Calculations with PBE in ABINIT supply the Fermi velocity and density of states near the Fermi level of 8 crystals that contain niobium, and these values make up the table below. Before these calculations, the structures were relaxed with a different method, r2SCAN. The mean atomic mass in the table is not a result of the calculations. It follows directly from the chemical formula.

| crystal | structure | mean Fermi velocity (×10⁵ m/s) | mean atomic mass (u) | DOS within 0.2 eV of the Fermi level (states/eV per atom) |
|---|---|---|---|---|
| NbRh | Pmma | 4.0 | 98 | 1.0 |
| NbAg | P4/mmm | 5.4 | 100 | 0.9 |
| NbAg | R-3m | 5.7 | 100 | 0.9 |
| NbAg | CsCl type | 3.6 | 100 | 0.9 |
| NbHg | Pmma | 3.2 | 147 | 0.9 |
| NbAg | Pmma | 4.9 | 100 | 0.6 |
| NbSiC2 | R3m | 3.4 | 36 | 0.5 |
| HfNbCN | R3m | 6.6 | 74 | 0.3 |

The highest Fermi velocity in the table belongs to HfNbCN (6.6 ×10⁵ m/s), the lowest to NbHg (3.2 ×10⁵ m/s). For these crystals, knowing the density of states near the Fermi level tells us little about the Fermi velocity.